**Table of calculated maximum zone-centre phonon frequency without LO shift, volume per atom and minimum optical phonon frequency: crystals of space group Pa-3 that contain phosphorus**

The values in this table come from PBEsol calculations in VASP and cover the maximum zone-centre phonon frequency without LO shift, volume per atom and minimum optical phonon frequency of 6 crystals of space group Pa-3 that contain phosphorus.

| crystal | max. phonon at Γ, no LO shift (cm⁻¹) | volume per atom (Å³) | min. optical phonon at Γ (cm⁻¹) |
|---|---|---|---|
| AlP | 425 | 18.6 | 113 |
| GaP | 369 | 18.4 | 85 |
| PtP2 | 496 | 15.4 | 126 |
| SiP2 | 475 | 15.4 | 169 |
| NiP2 | 475 | 13.1 | 160 |
| CoP2 | 415 | 12.9 | −67 |

The volume per atom ranges from 12.9 Å³ for CoP2 to 18.6 Å³ for AlP. Sorting by maximum zone-centre phonon frequency without LO shift leaves the volume per atom without a recognizable pattern. The phonon frequencies below follow the usual convention, in which a negative sign marks an imaginary frequency. An imaginary frequency indicates that the structure is not stable as it stands.